### Table of crystals of space group P-4m2 that contain oxygen with band gaps

Here are 8 crystals of space group P-4m2 that contain oxygen with their band gaps. These values come from LDA calculations run in FLEUR MaX-R8.1. The crystal structures were relaxed beforehand with PBE, not with the method used for these values. Unlike the other columns, the mean atomic mass is simply worked out from the formula.

| crystal | band gap (eV) | mean atomic mass (u) |
|---|---|---|
| TiGeO4 | 1.831 | 30.7 |
| Zr2HfNbO8 | 0.000 | 48.5 |
| YNbO4 | 1.623 | 41.0 |
| LaNbO4 | 1.296 | 49.3 |
| MgZnO2 | 1.824 | 30.4 |
| ScNbO4 | 1.833 | 33.6 |
| ZrSnO4 | 1.620 | 45.7 |
| Cu2SeO | 0.000 | 55.5 |

Looking down the columns, crystals with a higher mean atomic mass usually show a smaller band gap. For ScNbO4 and MgZnO2, the mean atomic mass is 33.6 u and 30.4 u, and the band gap is 1.833 eV and 1.824 eV. Here the crystal with the higher mean atomic mass has the larger band gap, against the tendency. The mean atomic mass hardly separates Zr2HfNbO8 (48.5 u) from LaNbO4 (49.3 u), but the band gap does: 0.000 eV for the first and 1.296 eV for the second. The series ScNbO4 1.833 eV, YNbO4 1.623 eV, LaNbO4 1.296 eV swaps a single element for the next one down its group, and the band gap decreases every time.